Exercise: elastic constant C11 and mean nearest-neighbour distance across crystals that contain lead

In this exercise we work with 9 crystals that contain lead, whose elastic constant C11 and mean nearest-neighbour distance were computed at the SevenNet-l3i5 level in SevenNet.

\begin{tabular}{lrrr}
\hline
crystal & structure & C11 (GPa) & mean nearest-neighbour distance (Å) \\
\hline
SrAl2PbO6 & P4/mmm & 217.35 & 2.068 \\
Si7Ge4PbC4 & P3m1 & 106.28 & 2.082 \\
Na2Pb6BiSbO12 & R-3 & 88.10 & 2.210 \\
Cd5PbSe3S3 & P3m1 & 60.87 & 2.634 \\
Pd4GePb & P-6m2 & 165.82 & 2.677 \\
CdHg2PbSe4 & P3m1 & 50.64 & 2.741 \\
ZnPbSe2 & R-3m & 65.18 & 2.818 \\
Li4In2SnPb & R-3m & 42.76 & 2.953 \\
Na2InPb & F-43m & 20.21 & 3.322 \\
\hline
\end{tabular}

As a rule, though not without exceptions, a higher elastic constant C11 goes with a smaller mean nearest-neighbour distance in this table. Compare Pd4GePb with Na2Pb6BiSbO12. With 165.82 GPa against 88.10 GPa, Pd4GePb has the higher elastic constant C11, and still its mean nearest-neighbour distance is larger: 2.677 Å against 2.210 Å. At the top of the range stands Na2InPb, with a mean nearest-neighbour distance of 3.322 Å. At the bottom stands SrAl2PbO6, with 2.068 Å.